The table holds 10 films with (11-20) faces with their band gap and electron affinity, all calculated with PBEsol using the unnamed code.

\begin{tabular}{lrrrr}
\hline
crystal & crystal structure & film & band gap (eV) & electron affinity (eV) \\
\hline
Hf2CN4(11-20) & P-3m1 & 3.5 Å & 1.567 & 3.3 \\
CuAgI2(11-20) & P3m1 & 6.5 Å & 1.925 & 3.4 \\
Si3Ge(11-20) & R3m & 11.6 Å, H-capped & 0.825 & 3.7 \\
TlBiTe2(11-20) & R-3m & 9.0 Å & 0.581 & 3.9 \\
ZnInAsTe(11-20) & R3m & 8.6 Å & 1.077 & 4.0 \\
GeSn5C4(11-20) & R3m & 7.5 Å & 0.411 & 4.2 \\
InAgO2(11-20) & R-3m & 6.6 Å & 0.553 & 4.7 \\
AsP(11-20) & R3m & 5.4 Å & 0.261 & 4.7 \\
Ga4InAs5(11-20) & R3m & 6.1 Å & 0.219 & 4.8 \\
AlIn2P3(11-20) & P3m1 & 6.1 Å & 0.611 & 4.8 \\
\hline
\end{tabular}

- I see a tendency for the electron affinity to be smaller where the band gap is larger.
- I note AlIn2P3(11-20) as an exception. Against GeSn5C4(11-20), it has the larger band gap (0.611 eV against 0.411 eV), while its electron affinity is larger (4.8 eV against 4.2 eV).
- I get the smallest band gap for Ga4InAs5(11-20) (0.219 eV) and the largest band gap for CuAgI2(11-20) (1.925 eV).